## Band gap, density and volume per atom in crystals that contain silicon, computed values

Calculated values only: band gap, density and volume per atom of 11 crystals that contain silicon, obtained with VASP 6.6.1 at the RPBE+D3 level. Mean atomic mass follows from the chemical formula alone and is given for comparison.

```
crystal       structure  band gap (eV)  density (g/cm³)  mean atomic mass (u)  volume per atom (Å³)
Zn2Cd2SiGeS8       C2/m            0.2            4.227                 50.91                 20.00
ZnCdSiS4           Imma            0.8            4.060                 47.73                 19.52
Si2GeC              R3m            0.0            3.785                 35.20                 15.44
SnSiO4               C2            2.6            3.279                 35.13                 17.79
Si2GeSnO8            P1            3.1            3.071                 31.29                 16.92
ZnSiN2            P-6m2            0.0            4.365                 30.37                 11.55
SiGeO4               C2            3.9            2.874                 27.45                 15.86
Si3GeO8            Immm            3.5            4.667                 23.74                  8.45
LiAlSi           P4/nmm            0.0            1.964                 20.67                 17.48
SiC              P6_3mc            2.2            3.192                 20.05                 10.43
SiO2             rutile            5.2            4.156                 20.03                  8.00
```

At 20.00 Å³, the volume per atom of Zn2Cd2SiGeS8 is the largest in the set, while SiO2 sits at the bottom with 8.00 Å³. Broadly, where the mean atomic mass is higher, the volume per atom is larger too. Compare Si2GeC with LiAlSi. The mean atomic mass of Si2GeC is 35.20 u, that of LiAlSi 20.67 u, and yet the volume per atom of Si2GeC (15.44 Å³) is smaller than that of LiAlSi (17.48 Å³). Some of these crystals exist only on paper. Calculations like these cannot say which ones can be made.